Below are 18 crystals of four elements with their Young's modulus and longitudinal speed of sound. The values come from MACE-MPA-0+D3(BJ) calculations run in MACE.

```
crystal	structure	Young's modulus (GPa)	longitudinal speed of sound (km/s)
In2Cu2TeS3	C2	53.88	4.1
Ca3Ag3As2P	P-62m	106.99	4.8
AlGa3In2As6	C222	69.97	4.4
Zn2Cd2TeSe3	R3m	39.14	3.5
Sr2InSbO6	P4/mmm	170.02	5.9
SiGe2SnO8	Pm	328.82	8.2
Ba2YbSbO6	Fm-3m	138.11	4.9
GaIn3Cu4O8	C2/m	98.82	5.3
BaHfAl2O6	P4/mmm	245.66	6.6
ScTaSi2O8	I-4m2	256.84	8.0
Sc2InCu3O6	C2/m	102.80	6.0
Li2SnS2O	P1	45.72	4.5
Cs3RbAs4O8	Pm	21.77	2.6
Mg3Zn4CdO8	P3m1	98.57	6.0
YInCO	P6_3mc	137.19	5.6
LaMg2TaO6	R-3	197.56	6.5
Ba4Zr3HfO12	Im-3m	231.22	6.5
ZnHg2Te2S	P3m1	23.77	2.8
```

As a rule here, the longitudinal speed of sound is higher in crystals whose Young's modulus is higher. Ba2YbSbO6 and Mg3Zn4CdO8 go against this. Although Ba2YbSbO6 has the higher Young's modulus of the two (138.11 GPa and 98.57 GPa), its longitudinal speed of sound of 4.9 km/s is lower than the 6.0 km/s of Mg3Zn4CdO8.

Of the crystals listed, 3 contain tellurium. Their mean Young's modulus is 38.93 GPa, while the remaining crystals average 150.00 GPa. The Young's modulus ranges from 21.77 GPa for Cs3RbAs4O8 to 328.82 GPa for SiGe2SnO8.